In the table I have put together the transverse speed of sound, minimum optical phonon frequency, Fermi velocity and density of states near the Fermi level of 15 crystals of space group P4/mmm. I calculated every value myself in the unnamed code at the PBEsol level.

| crystal | transverse speed of sound (km/s) | min. optical phonon at Γ (cm⁻¹) | mean Fermi velocity (×10⁵ m/s) | DOS within 0.2 eV of the Fermi level (states/eV per atom) |
|---|---|---|---|---|
| AgRu3 | 3.11 | 113 | 3.70 | 1.267 |
| TiTaW2 | 2.08 | 116 | 4.91 | 1.192 |
| Cu2PtW | 1.52 | 64 | 2.79 | 1.190 |
| La2CdCu | 1.53 | 74 | 3.43 | 1.004 |
| Ti2AlRu | 2.93 | 172 | 2.24 | 0.969 |
| Nb2CuRu | 2.37 | 120 | 3.32 | 0.804 |
| Ti2RuMo | 3.15 | 146 | 4.88 | 0.782 |
| In2Co | 2.50 | 82 | 4.78 | 0.680 |
| NbPtRh2 | 3.30 | 123 | 3.80 | 0.656 |
| Al2CoW | 2.96 | 118 | 4.11 | 0.533 |
| HfCrCN | 4.05 | 148 | 3.77 | 0.490 |
| TaAlCu2 | 2.64 | 134 | 5.99 | 0.480 |
| SrIn2Ag | 1.67 | 72 | 6.96 | 0.360 |
| AlCu2Mo | 3.22 | 152 | 6.37 | 0.290 |
| AlCu2W | 2.84 | 132 | 6.84 | 0.251 |

Of all the crystals in the table, HfCrCN has the highest transverse speed of sound (4.05 km/s) and Cu2PtW the lowest (1.52 km/s). In general I found that a higher transverse speed of sound goes together with a higher minimum optical phonon frequency, but not in every case. For NbPtRh2 and Ti2AlRu, the relation is reversed. The transverse speed of sound of NbPtRh2 is higher (3.30 km/s against 2.93 km/s), but its minimum optical phonon frequency is lower (123 cm⁻¹ against 172 cm⁻¹). A similar transverse speed of sound does not mean a similar minimum optical phonon frequency here. Ti2AlRu and Al2CoW have transverse speeds of sound of 2.93 km/s and 2.96 km/s, but minimum optical phonon frequencies of 172 cm⁻¹ and 118 cm⁻¹.